We calculate the density and volume per atom of 13 crystals of space group R32. We use PBEsol and run the calculations in VASP. The table below shows the results. No calculation gives the mean atomic mass. We take it from the formula.

| crystal | mean atomic mass (u) | density (g/cm³) | volume per atom (Å³) |
|---|---|---|---|
| Au5Sb | 184.4 | 16.9 | 18.09 |
| Ta3Nb3Sn2 | 132.4 | 12.1 | 18.19 |
| Ti3W3Sb2 | 117.3 | 11.9 | 16.41 |
| Ag5As | 102.4 | 10.0 | 16.95 |
| Sr5Mg | 77.1 | 2.8 | 46.39 |
| Cu5Sn | 72.7 | 9.3 | 12.99 |
| TaMo2N3 | 69.1 | 11.3 | 10.17 |
| HgGeO3 | 64.2 | 9.1 | 11.75 |
| ScBiO3 | 60.4 | 7.2 | 13.87 |
| HfZnO3 | 58.4 | 8.4 | 11.51 |
| Ni3SeS | 57.4 | 7.0 | 13.67 |
| RbLiNb2O6 | 37.4 | 5.0 | 12.31 |
| YScO3 | 36.4 | 4.7 | 12.89 |

The volume per atom of Sr5Mg is 46.39 Å³. This is the largest value here. The smallest value belongs to TaMo2N3, at 10.17 Å³. The table shows a trend. The mean atomic mass is usually higher in crystals whose volume per atom is larger. TaMo2N3 has a volume per atom of 10.17 Å³ and a mean atomic mass of 69.1 u. Ni3SeS has a larger volume per atom, 13.67 Å³. Its mean atomic mass, 57.4 u, is nonetheless lower. This pair goes against the trend.